Memo on formation energy, minimum optical phonon frequency and maximum atomic spin moment of crystals that contain cobalt

The formation energy, minimum optical phonon frequency and maximum atomic spin moment of 8 crystals that contain cobalt are tabulated below. I obtained them from calculations with LDA, carried out in the unnamed code.

```
crystal    structure  formation energy (eV/atom)  min. optical phonon at Γ (cm⁻¹)  max. spin moment of an atom (μB)
FeCo2Ni       P4/mmm                      −0.011                            203.9                               2.4
AlCo2Mo      Heusler                      −0.213                            165.8                               0.8
Mn2FeCo         Pmmm                       0.136                            137.7                               2.2
Mn4FeCo3      P4/mmm                       0.118                            124.1                               2.5
CoPt7          Fm-3m                      −0.013                             77.5                               2.0
CaCoNiSn2      I-4m2                      −0.319                             56.5                               0.5
V4Co7Ge6       Im-3m                      −0.295                             20.2                               0.7
La2CoRuO6      Fm-3m                      −2.442                           −202.7                               1.5
```

I find the highest formation energy for Mn2FeCo, 0.136 eV/atom, and the lowest formation energy for La2CoRuO6, −2.442 eV/atom. I see a tendency for the maximum atomic spin moment to follow the formation energy: where the formation energy is higher, the maximum atomic spin moment is mostly larger too. One exception is V4Co7Ge6: its formation energy is higher than that of La2CoRuO6 (−0.295 eV/atom against −2.442 eV/atom), yet its maximum atomic spin moment is smaller (0.7 μB against 1.5 μB). Taking only the 3 crystals that contain iron, I get a mean formation energy of 0.081 eV/atom, compared with −0.656 eV/atom for all other entries. For the table of phonon frequencies, the convention I follow is that a negative number marks an imaginary frequency. An imaginary frequency indicates that this form of the structure is not stable.